**Mean nearest-neighbour distance and elastic constant C33 across crystals that contain germanium**

The table below lists the mean nearest-neighbour distance and elastic constant C33 of 9 crystals that contain germanium, all calculated with PET-MAD-S 1.6 in UPET.

| crystal | mean nearest-neighbour distance (Å) | C33 (GPa) |
|---|---|---|
| Mo4Ge3Sn (R3m) | 2.55 | 136 |
| Pt4GeSn (P-6m2) | 2.65 | 283 |
| Ge3Sn3P5N3 (P-6) | 2.14 | 145 |
| Si11Ge (P3m1) | 2.36 | 194 |
| Ge7SnPb4 (P3m1) | 2.63 | 90 |
| Li2WGeTe6 (R3) | 2.72 | 39 |
| Ge2SnS3 (P-3m1) | 2.76 | 85 |
| GePbC2 (P3m1) | 2.08 | 307 |
| MgZr4GeC2 (P-6m2) | 2.50 | 162 |

If you sort by mean nearest-neighbour distance, Ge2SnS3 comes out on top with 2.76 Å and GePbC2 at the bottom with 2.08 Å. There is a general tendency for the mean nearest-neighbour distance to be smaller when the elastic constant C33 is higher, but it is a tendency, not a strict rule. Compare Pt4GeSn with Ge3Sn3P5N3. Although Pt4GeSn has the higher elastic constant C33, 283 GPa against 145 GPa, its mean nearest-neighbour distance of 2.65 Å is larger than that of Ge3Sn3P5N3, 2.14 Å.